The table below lists the Fermi velocity, density of states near the Fermi level and formation energy of 10 crystals that contain nickel. All values were calculated with optB86b-vdW in VASP.

| crystal | structure | mean Fermi velocity (×10⁵ m/s) | DOS within 0.2 eV of the Fermi level (states/eV per atom) | formation energy (eV/atom) |
|---|---|---|---|---|
| NiPt2Sn | P4/mmm | 2.3 | 0.41 | -0.377 |
| NiW | P4/mmm | 4.2 | 0.93 | 0.059 |
| NiMoGe | I4mm | 2.6 | 0.64 | 0.015 |
| NiPtSn2 | P-3m1 | 8.2 | 0.44 | -0.470 |
| NiSi | CsCl type | 6.8 | 0.31 | -0.268 |
| ZnCrFeNi | P4mm | 1.7 | 1.38 | 0.253 |
| FeNi | CsCl type | 2.4 | 1.58 | 0.104 |
| Co2NiSn | P4/mmm | 1.5 | 1.35 | 0.008 |
| NiSn | NiAs type | 6.8 | 0.55 | -0.286 |
| NiSi | rock salt | 8.1 | 0.58 | 0.013 |

At 1.58 states/eV per atom, the density of states near the Fermi level of FeNi is the highest in the table. At the other end stands NiSi (CsCl type), with 0.31 states/eV per atom. On the whole, the crystals with the higher density of states near the Fermi level are also those with the higher formation energy. NiPtSn2 and NiSi (CsCl type) form an exception. The density of states near the Fermi level of NiPtSn2 (0.44 states/eV per atom) is higher than that of NiSi (CsCl type) (0.31 states/eV per atom). Even so, the formation energy of NiPtSn2 (-0.470 eV/atom) is lower than that of NiSi (CsCl type) (-0.268 eV/atom).